**Formation energy and density of states near the Fermi level for a set of crystals that contain tantalum**

For 14 crystals that contain tantalum, the formation energy and density of states near the Fermi level were calculated with SCAN using VASP 6.6.1. The results are given in the table.

| crystal | formation energy (eV/atom) | DOS within 0.2 eV of the Fermi level (states/eV per atom) |
|---|---|---|
| TaZnO3 (cubic perovskite) | -2.0677 | 0.35 |
| TaVN2 (P-6m2) | -1.2876 | 0.06 |
| TaNbCN (P4/mmm) | -0.7623 | 0.39 |
| TaPt (P4/nmm) | -0.7615 | 0.44 |
| TaS (NiAs type) | -0.7121 | 0.57 |
| TaMo2N3 (R32) | -0.7030 | 0.50 |
| HfTaRu4Si4 (P4/mmm) | -0.5661 | 0.44 |
| ZrTaSi2 (R-3m) | -0.3634 | 0.56 |
| TaNi (P4/nmm) | -0.2314 | 0.50 |
| Ti2TaAl6 (C222) | -0.1235 | 1.04 |
| TaRuN2 (P-6m2) | -0.1225 | 0.90 |
| TaCo6Mo (P-6m2) | -0.0069 | 0.86 |
| TaNb (CsCl type) | 0.0000 | 1.37 |
| TaAg (Cmmm) | 0.3469 | 0.62 |

Of the crystals in the table, TaNb has the highest density of states near the Fermi level (1.37 states/eV per atom) and TaVN2 the lowest density of states near the Fermi level (0.06 states/eV per atom). The density of states near the Fermi level tends to increase with the formation energy: crystals whose formation energy is higher mostly have a higher density of states near the Fermi level.

Although the formation energy of TaAg (0.3469 eV/atom) is higher than that of Ti2TaAl6 (-0.1235 eV/atom), the density of states near the Fermi level of TaAg (0.62 states/eV per atom) is lower than that of Ti2TaAl6 (1.04 states/eV per atom). Likewise, the formation energy of TaNi (-0.2314 eV/atom) is higher than that of TaS (-0.7121 eV/atom), while the density of states near the Fermi level of TaNi (0.50 states/eV per atom) is lower than that of TaS (0.57 states/eV per atom).